# The density of states near the Fermi level, Fermi velocity and net spin moment per atom of crystals of two elements compared

Consider the 13 crystals of two elements in the table below, whose density of states near the Fermi level, Fermi velocity and net spin moment per atom have been obtained from r2SCAN+rVV10 calculations run in VASP 6.6.1. Before these calculations, the structures were relaxed with PBEsol, a different method.

\begin{tabular}{lrrrr}
\hline
crystal & structure & DOS within 0.2 eV of the Fermi level (states/eV per atom) & mean Fermi velocity (×10⁵ m/s) & net moment per atom (μB) \\
\hline
MgTi & P4/mmm & 0.801 & 3.8 & 0.6 \\
GaFe3 & Fm-3m & 0.920 & 3.0 & 1.8 \\
FeW3 & Fm-3m & 0.524 & 3.4 & 0.5 \\
FePd & NiAs type & 0.920 & 3.6 & 1.7 \\
CrSb & NiAs type & 0.403 & 5.5 & 1.5 \\
Fe3Pd & Cu3Au type & 0.956 & 3.0 & 2.2 \\
Ni2Pt & Immm & 1.126 & 3.3 & 0.7 \\
Mn3Pd & Cu3Au type & 1.230 & 2.4 & 2.4 \\
CoGe & CsCl type & 0.245 & 7.8 & 0.5 \\
SmS & rock salt & 1.050 & 1.6 & 2.9 \\
Fe3Si & Fm-3m & 0.677 & 4.1 & 1.5 \\
FeO & rock salt & 0.601 & 3.4 & 2.0 \\
AlFe3 & Cu3Au type & 0.352 & 3.7 & 1.8 \\
\hline
\end{tabular}

Of all the crystals in the table, Mn3Pd has the highest density of states near the Fermi level, 1.230 states/eV per atom, and CoGe the lowest, 0.245 states/eV per atom. As a rule, though not without exceptions, a higher Fermi velocity goes together with a lower density of states near the Fermi level in this table. MgTi and FeW3 go against this tendency. MgTi has the higher Fermi velocity (3.8 ×10⁵ m/s against 3.4 ×10⁵ m/s), yet its density of states near the Fermi level is higher: 0.801 states/eV per atom against 0.524 states/eV per atom. Averaging the density of states near the Fermi level over the 3 crystals that contain palladium gives 1.035 states/eV per atom, compared with 0.670 states/eV per atom for the rest.